## Data: volume per atom, Grüneisen parameter, linear thermal expansion coefficient at 300 K and bulk modulus of crystals that contain lanthanum

8 crystals that contain lanthanum, volume per atom, Grüneisen parameter, linear thermal expansion coefficient at 300 K and bulk modulus. All values calculated with PBEsol in VASP.

```
crystal    structure  volume per atom (Å³)  Grüneisen parameter at 300 K  linear thermal expansion at 300 K (×10⁻⁶/K)  bulk modulus (GPa)
SrLa          P4/mmm                 41.28                           0.7                                           11               20.26
RbLaSe2         R-3m                 33.02                           1.4                                           16               34.65
LaNbO4          C2/c                 13.55                           1.7                                           11              129.21
LaAgSb2       P4/nmm                 25.51                           1.8                                           14               70.58
LaSnPb2       P4/mmm                 28.25                           2.0                                           17               57.63
LaNi2P2       I4/mmm                 14.91                           2.2                                           14              138.87
LaRu2As2      I4/mmm                 18.28                           2.3                                           16              116.01
LaBi3     Cu3Au type                 30.13                           2.4                                           19               59.11
```

Grüneisen parameter and linear thermal expansion coefficient at 300 K tend to rise together: where Grüneisen parameter is larger, linear thermal expansion coefficient at 300 K is mostly larger. Against the tendency: Grüneisen parameter 1.8 for LaAgSb2 and 1.4 for RbLaSe2, linear thermal expansion coefficient at 300 K 14 ×10⁻⁶/K and 16 ×10⁻⁶/K. The linear thermal expansion coefficient at 300 K of LaAgSb2 is thus smaller despite its larger Grüneisen parameter. Grüneisen parameter ranges from 0.7 for SrLa to 2.4 for LaBi3.